# Crystals of space group P3m1 that contain germanium: Debye temperature, Young's modulus, Poisson's ratio and volume per atom

The table lists the Debye temperature, Young's modulus, Poisson's ratio and volume per atom of 7 crystals of space group P3m1 that contain germanium. All values were calculated with PBEsol in the unnamed code.

```
crystal   elastic Debye temperature (K)  Young's modulus (GPa)  Poisson's ratio  volume per atom (Å³)
Ge11Sn                              317                  100.8           0.2378                 23.76
TaNbGe                              243                  106.6           0.3945                 17.75
Si2Ge3C                             413                  119.8           0.2766                 17.92
Ge11Pb                              283                   89.0           0.2584                 24.14
GePbC2                              432                  215.6           0.2242                 14.92
FeCoRuGe                            425                  224.3           0.3327                 12.21
Si3Ge                               518                  144.1           0.2261                 20.61
```

Of all entries, Ge11Pb has the largest volume per atom (24.14 Å³) and FeCoRuGe the smallest volume per atom (12.21 Å³). Where the Young's modulus is higher, the volume per atom is usually smaller. The tendency does not hold for Si3Ge and TaNbGe. With 144.1 GPa, Si3Ge has a higher Young's modulus than TaNbGe (106.6 GPa), while its volume per atom, 20.61 Å³, is larger than that of TaNbGe (17.75 Å³).